Calculated shear modulus and volume per atom of crystals of space group Pmmm

The table gives calculated values for 9 crystals of space group Pmmm. It shows the shear modulus and volume per atom. We used MACE-MPA-0 in MACE for all of them.

```
crystal,shear modulus (GPa),volume per atom (Å³)
Hf2AlPt,49.30,18.4
Hf2TiNbSi4,48.47,16.5
Ti3TaSi4,57.74,14.8
Lu2CoRuC2,66.19,14.8
Co3Pd3Mo2,108.90,13.5
CoCu2Pt,60.28,12.8
BaSrTiMnO6,93.38,12.4
ZrHfTiGeO8,97.82,11.6
ScNbB4,201.11,9.6
```

The highest shear modulus belongs to ScNbB4, with 201.11 GPa. The lowest shear modulus belongs to Hf2TiNbSi4, with 48.47 GPa. Crystals with a larger volume per atom mostly have a lower shear modulus. This is a trend, not a strict rule. An exception is Co3Pd3Mo2. Its volume per atom is larger than that of BaSrTiMnO6, at 13.5 Å³ against 12.4 Å³. Its shear modulus is higher, though, at 108.90 GPa against 93.38 GPa. These results say nothing about whether the crystals can be made. Some of them exist only on paper.